**Selenium vacancies in crystals that contain selenium: maximum gap near the Fermi level and defect formation energy**

Listed below are the maximum gap near the Fermi level and defect formation energy of 16 selenium vacancies in crystals that contain selenium, as calculated in Quantum ESPRESSO with PBE.

| crystal | crystal structure | defect | max. gap near the Fermi level (eV) | defect formation energy (eV) |
|---|---|---|---|---|
| Pd2TeSe3 | P2_1 | Se vacancy (site 2 of 3), cell of 23 atoms | 0.3 | 1.51 |
| Sc4Te3Se3 | – | Se vacancy (6-fold site), sheet, cell of 19 atoms | 0.3 | 3.93 |
| Cd4Te2SeS | R3m | Se vacancy, cell of 31 atoms | 0.4 | 2.57 |
| NaCuSe | Cmme | Se vacancy, +0.8% biaxial strain in the (110) plane, cell of 23 atoms | 0.6 | 2.19 |
| MgPbTeSe | R3m | Se vacancy, cell of 27 atoms | 0.7 | 2.52 |
| ZnCd5Se5S | Pm | Se vacancy (site 4 of 5), cell of 23 atoms | 0.8 | 2.58 |
| Cd5Se2S3 | R3m | Se vacancy (site 2 of 2), cell of 29 atoms | 0.9 | 2.69 |
| GeSe2 | I-42d | Se vacancy, cell of 23 atoms | 1.0 | 0.88 |
| Cs2Se5 | P2_12_12_1 | Se vacancy (site 5 of 5), cell of 27 atoms | 1.0 | -0.70 |
| Al2GaInSe4 | – | Se vacancy (next to 2 Al and 1 Ga), sheet, cell of 31 atoms | 1.1 | 3.24 |
| KNaLi2Se2 | P4mm | Se vacancy (site 2 of 2), cell of 23 atoms | 1.1 | 4.19 |
| Li2Se | Immm | Se vacancy, +0.5% biaxial strain in the (110) plane, cell of 23 atoms | 1.1 | 0.70 |
| Cs5AgSe3 | P-62m | Se vacancy, cell of 26 atoms | 1.3 | 2.50 |
| CdSe | zinc blende | Se vacancy, cell of 31 atoms | 1.3 | 2.82 |
| B2SeC | R3m | Se vacancy, cell of 27 atoms | 1.5 | 0.42 |
| Zn2SeS | P-4m2 | Se vacancy, +3% biaxial strain in the (001) plane, cell of 31 atoms | 1.6 | 3.51 |

A similar defect formation energy, 2.52 eV for the Se vacancy in MgPbTeSe and 2.50 eV for the Se vacancy in Cs5AgSe3, does not imply a similar maximum gap near the Fermi level: the values are 0.7 eV and 1.3 eV. For the crystals considered here, the defect formation energy and the maximum gap near the Fermi level vary largely independently of each other. Separating the 4 crystals that contain tellurium from the remainder gives mean values of the maximum gap near the Fermi level of 0.4 eV and 1.1 eV, respectively.